## Band gaps for a set of crystals of space group P4_2/mnm

For 7 crystals of space group P4_2/mnm, band gaps were calculated with r2SCAN using GPAW. The results are given below. The crystal structures were relaxed with PBE beforehand. The mean atomic mass follows directly from the composition and is not a calculation result.

```
crystal  mean atomic mass (u)  band gap (eV)
WO2                     71.95            0.0
Ga3Co                   67.03            0.0
Ga3Fe                   66.25            0.6
Cr2TeO6                 36.40            1.0
ZnO                     40.69            1.1
TiO2                    26.62            2.2
BeO                     12.51            7.9
```

The data show a tendency for mean atomic mass to decrease as band gap increases: entries with a larger band gap mostly have a lower mean atomic mass. The tendency does not hold for ZnO compared with Cr2TeO6. With band gap values of 1.1 eV and 1.0 eV, their mean atomic masses are 40.69 u and 36.40 u, so the mean atomic mass of ZnO is higher.